### Density and mean nearest-neighbour distance in crystals of space group R3m, calculated values

The table lists the density and mean nearest-neighbour distance of 9 crystals of space group R3m, calculated with PBEsol+D3(BJ) in SIESTA. Mean atomic masses come from the chemical formulas, not from the calculations.

\begin{tabular}{lrrr}
\hline
crystal & mean atomic mass (u) & density (g/cm³) & mean nearest-neighbour distance (Å) \\
\hline
BiSbTe3 & 143 & 7.490 & 3.0549 \\
MgHg3Se2S2 & 106 & 6.778 & 2.5464 \\
GaHgSbS & 106 & 6.757 & 2.4488 \\
ZnGeN2 & 42 & 6.029 & 1.8744 \\
ZnCdSe2 & 84 & 5.604 & 2.4851 \\
Zn2SeS & 60 & 4.833 & 2.3485 \\
GaIn3P4 & 67 & 4.695 & 2.4625 \\
MgTe & 76 & 3.894 & 2.7596 \\
Al5As2P3 & 38 & 2.962 & 2.3772 \\
\hline
\end{tabular}

The density ranges from 2.962 g/cm³ for Al5As2P3 to 7.490 g/cm³ for BiSbTe3. A higher mean atomic mass mostly goes with a higher density. Compared with ZnGeN2, MgTe has the higher mean atomic mass (76 u against 42 u) and still the lower density (3.894 g/cm³ against 6.029 g/cm³). MgTe has heavier atoms than ZnGeN2 and is still less dense. This follows from its larger volume per atom, 32.39 Å³ against 11.43 Å³, with density being mean atomic mass over volume per atom.